Using VASP 6.6.1 with PBEsol, we computed the outward shift of the neighbours and maximum shift of a host atom of 14 point defects in crystals that contain antimony, and the table reports the results.

| crystal | crystal structure | defect | mean outward shift of neighbours (Å) | max. shift of a host atom (Å) |
|---|---|---|---|---|
| Al3GaSb4 | P-43m | Sb-on-Al antisite, cell of 32 atoms | 0.259 | 0.259 |
| AlGa3SbAs3 | Pm | Sb-on-Ga antisite (next to 4 As), cell of 32 atoms | 0.253 | 0.367 |
| In4Sb2AsP | P3m1 | Sb-on-As antisite, −0.75% biaxial strain in the (0001) plane, cell of 32 atoms | 0.118 | 0.122 |
| Al3Ga2Sb5 | Imm2 | Al-on-Ga antisite, cell of 30 atoms | 0.015 | 0.016 |
| CsSb2Se4 | P-1 | Se-on-Sb antisite (3-fold site), cell of 28 atoms | 0.013 | 0.760 |
| AlInSbP | P3m1 | P-on-Al antisite, cell of 36 atoms | -0.009 | 0.083 |
| Sb2S3 | – | Sb-on-S antisite (3-fold site), sheet, cell of 30 atoms | -0.026 | 0.142 |
| Cu4SbAs | P4mm | Cu vacancy (next to 2 As, 8 Cu and 2 Sb), cell of 23 atoms | -0.079 | 0.627 |
| BiSbTe2Se | – | Te vacancy (next to 1 Bi and 2 Sb), sheet, cell of 19 atoms | -0.083 | 0.182 |
| IrSb3 | Im-3 | Ir vacancy, cell of 31 atoms | -0.090 | 0.101 |
| ZnSb2O4 | P4_2/mbc | O vacancy (next to 1 Sb and 2 Zn), cell of 27 atoms | -0.110 | 0.330 |
| NaSbTeSe | R3m | Sb-on-Na antisite, cell of 28 atoms | -0.129 | 0.174 |
| AlIn2SbP2 | P3m1 | In vacancy (site 1 of 4), cell of 35 atoms | -0.478 | 0.582 |
| GaInSb2 | P-4m2 | In vacancy, cell of 31 atoms | -0.493 | 0.497 |

Sorting the crystals by outward shift of the neighbours does not bring any clear order into their maximum shifts of a host atom. Among these crystals, the Se-on-Sb antisite in CsSb2Se4 has the largest maximum shift of a host atom, 0.760 Å, and the Al-on-Ga antisite in Al3Ga2Sb5 the smallest, 0.016 Å.